The table lists the ionisation energy, electron affinity and band gap of 12 films with (110) faces that contain carbon, calculated with PBE in GPAW.

```
crystal      crystal structure              film  ionisation energy (eV)  electron affinity (eV)  band gap (eV)
YIrC2(110)                Amm2             8.5 Å                     3.6                     3.4           0.27
TiC(110)           zinc blende            10.0 Å                     3.6                     3.3           0.27
HfC(110)           zinc blende             7.1 Å                     3.3                     3.0           0.31
Si2GeC(110)             Pmc2_1             6.0 Å                     4.9                     4.5           0.39
SnC(110)           zinc blende   9.0 Å, H-capped                     4.5                     2.8           1.69
SiC(110)           zinc blende  15.4 Å, H-capped                     5.0                     3.3           1.72
SrC2(110)               I4/mmm             8.7 Å                     4.6                     2.8           1.79
GeSiC2(110)              I-42d   9.5 Å, H-capped                     4.8                     2.6           2.17
C(110)                 diamond   5.0 Å, H-capped                     3.5                     1.2           2.35
SrCO3(110)                Pnma             8.4 Å                     5.3                     2.2           3.12
NaC(110)              I4_1/acd            12.0 Å                     4.9                     1.7           3.23
SiCO4(110)              C222_1             4.5 Å                     8.5                     2.2           6.39
```

The largest electron affinity here belongs to Si2GeC(110) (4.5 eV), and the smallest to C(110) (1.2 eV). On the whole, the electron affinity tends to be smaller where the band gap is larger. The tendency does not hold for Si2GeC(110) and TiC(110). Although Si2GeC(110) has a larger band gap (0.39 eV, against 0.27 eV for TiC(110)), its electron affinity of 4.5 eV is larger than the 3.3 eV of TiC(110). Another exception is SiCO4(110), whose band gap of 6.39 eV is larger than the 2.35 eV of C(110), while its electron affinity of 2.2 eV is nonetheless larger than that of C(110), which is 1.2 eV.